### The substitution energy, maximum atomic spin moment and distance to the site's neighbours of gold-doped crystals that contain nickel

Listed are 9 gold-doped crystals that contain nickel with their substitution energy, maximum atomic spin moment and distance to the site's neighbours, each calculated with PBEsol in the unnamed code.

\begin{tabular}{lrrrrr}
\hline
crystal & crystal structure & defect & substitution energy (eV) & max. spin moment of an atom (μB) & mean distance to neighbours (Å) \\
\hline
InNi3 & Cu3Au type & Au-doped, cell of 32 atoms & -0.01 & 0.27 & 2.6857 \\
Fe3Ni13 & P-6m2 & Au-doped, cell of 48 atoms & 0.46 & 2.85 & 2.5455 \\
MnNi & CsCl type & Au-doped, cell of 32 atoms & 0.62 & 3.44 & 2.5856 \\
FeNi3 & Cu3Au type & Au-doped, cell of 32 atoms & 0.77 & 2.89 & 2.5523 \\
MnFeNi5Pt & Immm & Au-doped, cell of 32 atoms & 0.91 & 3.21 & 2.5496 \\
Al4CoNi3 & P4/mmm & Au-doped, cell of 64 atoms & 1.05 & 0.50 & 2.5739 \\
Al2NiO4 & spinel & Au-doped, cell of 28 atoms & 2.73 & 1.64 & 2.1205 \\
CaNi4O8 & R-3m & Au-doped, cell of 26 atoms & 3.75 & 1.45 & 1.9949 \\
MnNiHO3 & Cmc2\_1 & Au-doped, cell of 24 atoms & 4.06 & 3.19 & 2.1456 \\
\hline
\end{tabular}

No crystal in the table exceeds the maximum atomic spin moment of Au-doped MnNi (3.44 μB), and none falls below that of Au-doped InNi3 (0.27 μB). In this table, the maximum atomic spin moment and the substitution energy show no clear connection. A mean maximum atomic spin moment of 3.28 μB holds for the 3 crystals that contain manganese, and one of 1.60 μB for the others. Au-doped MnFeNi5Pt and Au-doped MnNiHO3 have nearly the same maximum atomic spin moment, 3.21 μB and 3.19 μB, but clearly different values of substitution energy, 0.91 eV and 4.06 eV.

The defects are neutral, and their energies refer to atoms exchanged with the pure elements.